### A computational survey of mean nearest-neighbour distance and surface energy in films that contain lead

We report the mean nearest-neighbour distance and surface energy of 12 films that contain lead, calculated at the SevenNet-0 level with SevenNet.

```
crystal            crystal structure    film  mean nearest-neighbour distance (Å)  surface energy (J/m²)
PbSO3(010)                    P2_1/m  10.8 Å                                 1.74                    0.3
SiPbC2(11-20)                   P3m1   3.4 Å                                 1.96                    0.8
Sn3PbO8(100)                    Cmmm  10.2 Å                                 2.07                    0.9
SrPbF4(11-20)                   R-3m   6.2 Å                                 2.47                    0.5
Fe2RuPb(110)                 Heusler   6.5 Å                                 2.63                    0.8
TaPbSe2(11-20)                 P-6m2   7.0 Å                                 2.66                    0.5
SnPb4Se3S2(11-20)               R-3m   4.2 Å                                 2.74                    0.1
BaPbS2(11-20)                   R-3m   4.3 Å                                 2.75                    0.3
Ti3Pb(0001)                 P6_3/mmc   4.7 Å                                 2.80                    1.1
Zr4AlPb(11-20)                 P-6m2  10.0 Å                                 2.94                    1.0
BaMg2Pb2(100)                 P4/nmm   9.9 Å                                 3.08                    0.4
LaPb3(111)                Cu3Au type  11.5 Å                                 3.28                    0.4
```

Across the table, the mean nearest-neighbour distance spans from 1.74 Å in PbSO3(010) up to 3.28 Å in LaPb3(111). No clear relationship between the mean nearest-neighbour distance and the surface energy emerges from this table. Comparing BaPbS2(11-20) with Ti3Pb(0001), the mean nearest-neighbour distance is almost unchanged (2.75 Å and 2.80 Å), yet the surface energy separates them clearly, with 0.3 J/m² and 1.1 J/m².